### A table of Poisson's ratio and band gap for crystals that contain arsenic

The table lists Poisson's ratio and band gap for 14 crystals that contain arsenic. All values were obtained from r2SCAN calculations in VASP.

| crystal | structure | Poisson's ratio | band gap (eV) |
|---|---|---|---|
| Mg3As2 | P-3m1 | 0.3059 | 1.39 |
| Ga3As2N | Cmc2_1 | 0.2451 | 1.12 |
| MgSnAs2 | I-42d | 0.2974 | 0.97 |
| K2PdAs2 | Cmcm | 0.2734 | 0.92 |
| MgAs2O6 | P-42_1m | 0.2743 | 0.80 |
| AlInSbAs | Pm | 0.2713 | 0.44 |
| AlGaBiAs | I2_12_12_1 | 0.2477 | 0.28 |
| GaIn5As6 | P31m | 0.2799 | 0.18 |
| RuSbAs | Pmn2_1 | 0.2163 | 0.17 |
| Mg3GaAs | Pm-3m | 0.3006 | 0.00 |
| Ga2SbAs | P3m1 | 0.2390 | 0.00 |
| In2CdSnAs4 | I-42m | 0.2924 | 0.00 |
| Al2InBiAs2 | P3m1 | 0.2998 | 0.00 |
| GaAs | NiAs type | 0.3899 | 0.00 |

In this set, Poisson's ratio and band gap appear unrelated. The Poisson's ratio barely separates MgSnAs2 (0.2974) from In2CdSnAs4 (0.2924), whereas the band gap does (0.97 eV versus 0.00 eV).